### Band gaps of crystals that contain bromine

For 6 crystals that contain bromine, the band gaps given below were calculated with rVV10 using Quantum ESPRESSO. Structural relaxation preceded the calculations and was done with rev-vdW-DF2. Mean atomic masses derive from the formulas, not from the calculations.

```
crystal            band gap (eV)  mean atomic mass (u)
ZrHfBrCl5 (Cm)             0.000                 65.86
ZrHfBr4Cl2 (C2/m)          0.000                 82.53
ZrHfBr5Cl (Cm)             0.000                 88.09
SnPbBr4 (P2/m)             1.787                107.59
SnPbBr4 (R-3m)             1.980                107.59
In2IBr (Amm2)              1.107                109.11
```

The mean atomic mass of SnPbBr4 (R-3m) (107.59 u) is close to that of In2IBr (109.11 u), while the band gap is 1.980 eV and 1.107 eV respectively. A higher mean atomic mass tends to go with a larger band gap. The tendency does not hold for In2IBr and SnPbBr4 (R-3m): the mean atomic mass of In2IBr is higher (109.11 u against 107.59 u), while its band gap is smaller (1.107 eV against 1.980 eV). The band gap averages 0.000 eV among the 3 crystals that contain chlorine and 1.625 eV among the rest.